Density of states near the Fermi level and distance to the site's neighbours across point defects in crystals that contain sulfur

Calculated values of density of states near the Fermi level and distance to the site's neighbours for 8 point defects in crystals that contain sulfur follow. All runs used r2SCAN in GPAW.

| crystal | crystal structure | defect | DOS within 0.4 eV of the Fermi level (states/eV per atom) | mean distance to neighbours (Å) |
|---|---|---|---|---|
| NbSnS2 | P6_3/mmc | 6.25% O | 0.25 | 2.0786 |
| Co3S4 | Fd-3m | 16.7% Ni | 0.56 | 2.1582 |
| ReMoTe2S2 | Imm2 | 25% P | 0.51 | 2.3619 |
| NbSeS | – | 25% P, sheet | 0.63 | 2.4535 |
| TaWS4 | – | 12.5% Cl, sheet | 0.24 | 2.5145 |
| NbWTe2S2 | – | 25% Ta, sheet | 0.54 | 2.6168 |
| TiSnSe2S2 | – | 25% Bi, sheet | 0.25 | 2.8011 |
| HfTeS | – | 25% Br, sheet | 0.35 | 2.8020 |

The density of states near the Fermi level ranges from 0.24 states/eV per atom for TaWS4 with 12.5% Cl to 0.63 states/eV per atom for NbSeS with 25% P. Across these entries, density of states near the Fermi level and distance to the site's neighbours vary without a clear connection.